## Crystals that contain oxygen: shear modulus and density of states near the Fermi level

This data set contains 9 crystals that contain oxygen. For each, Quantum ESPRESSO with PBE provides the calculated shear modulus and density of states near the Fermi level.

```
crystal                    shear modulus (GPa)  DOS within 0.2 eV of the Fermi level (states/eV per atom)
LiAgO (P4/mmm)                              33                                                      0.111
BaTaO3 (cubic perovskite)                   93                                                      0.246
TiWO4 (I-4m2)                               92                                                      0.337
SrMoO3 (cubic perovskite)                   79                                                      0.379
NbO (Pm-3m)                                151                                                      0.382
YTiO3 (cubic perovskite)                    58                                                      0.394
KBiO3 (cubic perovskite)                    65                                                      0.432
RuO2 (rutile)                               99                                                      0.596
ScGaO3 (cubic perovskite)                   90                                                      1.014
```

The table's highest shear modulus belongs to NbO (151 GPa), its lowest to LiAgO (33 GPa). We see no clear link between the shear modulus and the density of states near the Fermi level across this table.